**Computed density of states near the Fermi level, distance to the site's neighbours and change in volume per atom, point defects in crystals that contain silicon**

Calculated values of density of states near the Fermi level, distance to the site's neighbours and change in volume per atom follow for 18 point defects in crystals that contain silicon. Method: LDA. Program: unnamed code.

| crystal | crystal structure | defect | DOS within 0.4 eV of the Fermi level (states/eV per atom) | mean distance to neighbours (Å) | change in volume (%) |
|---|---|---|---|---|---|
| CeIr2Si2 | P4/nmm | Ga-doped, cell of 30 atoms | 1.19 | 2.4810 | 0.693 |
| Ta2Si | Ibam | 25% Nb, −1% biaxial strain in the (100) plane | 0.62 | 2.9745 | 0.172 |
| Ti3IrSi4 | Pm | Fe-doped, cell of 32 atoms | 0.56 | 2.4161 | -1.001 |
| NbSiC2 | P6_3mc | P-doped, cell of 32 atoms | 0.40 | 2.3436 | 2.194 |
| WSiC2 | P6_3mc | 12.5% Bi | 0.35 | 2.2516 | 3.529 |
| Zr5Si2C3 | R-3m | As-doped, cell of 30 atoms | 0.33 | 2.8000 | 0.056 |
| Co4NiSi10 | R-3m | 10% Sn | 0.31 | 2.7149 | 5.589 |
| TiCoNiSi6 | I4mm | Ag-doped, cell of 36 atoms | 0.30 | 2.4836 | 2.113 |
| Ni4Si3Ge | Pm | Pb-doped, cell of 32 atoms | 0.28 | 2.5941 | 2.611 |
| NiPdSi | P-62m | 11.1% Pt | 0.23 | 2.6111 | 0.243 |
| CoPdIr2Si8 | Cmmm | Cu-doped, cell of 24 atoms | 0.23 | 2.4160 | -0.987 |
| SiGe2C | R3m | Sb-doped, cell of 28 atoms | 0.19 | 2.1502 | 3.198 |
| SiGe2Sn | P3m1 | Nb-doped, +2% biaxial strain in the (0001) plane, cell of 36 atoms | 0.19 | 2.4973 | 0.124 |
| Co3Ni2Si10 | C2/m | Cu-doped, cell of 30 atoms | 0.19 | 2.3540 | 0.769 |
| Si3Ge4Sn | P3m1 | P-doped, cell of 32 atoms | 0.14 | 2.4927 | -0.532 |
| Si5Sn | P-3m1 | 2.5% P | 0.13 | 2.3657 | -0.238 |
| SiSn | Cm | B-doped, cell of 32 atoms | 0.13 | 2.2444 | -2.843 |
| Si2Ge3C | Imm2 | 6.67% Bi | 0.12 | 2.5274 | 2.750 |

No clear pattern links the change in volume per atom to the density of states near the Fermi level among these crystals. The change in volume per atom ranges from -2.843 % for B-doped SiSn to 5.589 % for Co4NiSi10 with 10% Sn. The 4 crystals that contain tin have a mean change in volume per atom of -0.872 %. The others average 1.566 %.